Using PBEsol in VASP 6.6.1, I worked out the band gap, electron affinity, ionisation energy and surface energy for 11 films that contain antimony, and these calculated values make up the table below.

| crystal | crystal structure | film | band gap (eV) | electron affinity (eV) | ionisation energy (eV) | surface energy (J/m²) |
|---|---|---|---|---|---|---|
| GaIn2Sb2As(11-20) | P3m1 | 4.4 Å | 1.14 | 3.8 | 4.9 | 0.40 |
| SbPO4(010) | P2_1/m | 7.3 Å | 3.87 | 3.1 | 6.9 | 0.16 |
| Na6BiSb(11-20) | P-6m2 | 10.7 Å | 0.28 | 3.2 | 3.5 | 0.36 |
| BiSbTe2S(010) | Cm | 4.2 Å | 1.20 | 3.7 | 4.9 | 0.26 |
| Al2InSb3(11-20) | P3m1 | 4.4 Å | 1.31 | 3.7 | 5.1 | 0.47 |
| Ga3Sb2As(010) | Imm2 | 19.0 Å | 0.27 | 4.3 | 4.5 | 0.57 |
| AlGa2Sb2As(100) | Imm2 | 8.5 Å | 0.47 | 4.2 | 4.7 | 0.61 |
| Al2Ga3Sb3As2(010) | Cm | 4.2 Å | 1.34 | 3.8 | 5.1 | 0.53 |
| Al5SbAs2P2(010) | Imm2 | 8.1 Å | 0.55 | 4.4 | 4.9 | 0.79 |
| Al3Ga2Sb5(100) | C2 | 19.4 Å | 0.54 | 4.1 | 4.6 | 0.83 |
| Ca2Sb(100) | I4/mmm | 4.7 Å | 0.40 | 2.4 | 2.8 | 0.56 |

On the whole, crystals with a larger band gap also have a higher ionisation energy, although the pattern is not perfect. Ca2Sb(100) goes against this. Its band gap is larger than that of Ga3Sb2As(010) (0.40 eV against 0.27 eV), yet its ionisation energy is lower (2.8 eV against 4.5 eV). The ionisation energy ranges from 2.8 eV for Ca2Sb(100) up to 6.9 eV for SbPO4(010).